# Change in volume per atom, density of states near the Fermi level and distance to the site's neighbours for a set of point defects in crystals that contain copper

In this example we computed the change in volume per atom, density of states near the Fermi level and distance to the site's neighbours of 8 point defects in crystals that contain copper. Every calculation used r2SCAN and was run in VASP.

| crystal | crystal structure | defect | change in volume (%) | DOS within 0.4 eV of the Fermi level (states/eV per atom) | mean distance to neighbours (Å) |
|---|---|---|---|---|---|
| Al3Cu2 | I4/mmm | Cd-doped, cell of 25 atoms | 1.71 | 0.32 | 2.829 |
| BaCu2As2 | I4/mmm | Sb-doped, cell of 25 atoms | 1.72 | 0.43 | 2.649 |
| NaCu4S4 | P-3m1 | 25% Cl | 11.42 | 0.73 | 2.635 |
| SrCu2Sb2 | P4/nmm | 25% Au | 4.03 | 0.26 | 2.844 |
| MgCu4Sn | F-43m | Ga-doped, cell of 24 atoms | -0.19 | 0.18 | 2.928 |
| Cu3Sn | P6_3/mmc | 25% Pb | 2.07 | 0.28 | 2.791 |
| AlCu | NiAs type | 12.5% Au | 3.37 | 0.22 | 2.712 |
| Cu2AuSn | Amm2 | 25% Li | 0.14 | 0.26 | 2.817 |

As a rule, a larger distance to the site's neighbours went along with a lower density of states near the Fermi level in this table. The rule was a tendency, and it had exceptions. The trend breaks for Cd-doped Al3Cu2 and AlCu with 12.5% Au. Although the distance to the site's neighbours of Cd-doped Al3Cu2 is larger (2.829 Å, compared with 2.712 Å for AlCu with 12.5% Au), the density of states near the Fermi level of Cd-doped Al3Cu2 is higher (0.32 states/eV per atom, compared with 0.22 states/eV per atom). Looking down the distance to the site's neighbours column, we found the largest value for Ga-doped MgCu4Sn (2.928 Å) and the smallest for NaCu4S4 with 25% Cl (2.635 Å).